This table contains calculated values of Poisson's ratio, longitudinal speed of sound and bulk modulus for 9 crystals of two elements. All calculations were done in GPAW 26.7.0 using revPBE.

```
crystal,structure,Poisson's ratio,longitudinal speed of sound (km/s),bulk modulus (GPa)
TiCo,CsCl type,0.312,6.161,157.4
ScBi,rock salt,0.276,3.546,55.7
InAs,zinc blende,0.268,3.888,45.6
AlSb,wurtzite,0.250,4.590,47.1
AlN,zinc blende,0.242,10.478,187.6
GaAs,zinc blende,0.227,4.716,57.7
Si3Ge,P-4m2,0.204,7.207,79.0
Si5Ge3,P-43m,0.199,6.671,75.0
SiGe7,P-43m,0.199,4.953,56.9
```

The longitudinal speed of sound and the bulk modulus tend to increase together: crystals with a higher longitudinal speed of sound mostly have a higher bulk modulus. One exception is InAs. Its longitudinal speed of sound is higher than that of ScBi (3.888 km/s against 3.546 km/s), but its bulk modulus, 45.6 GPa, is lower than that of ScBi, 55.7 GPa. The highest bulk modulus in the table is that of AlN, 187.6 GPa, and the lowest is that of InAs, 45.6 GPa.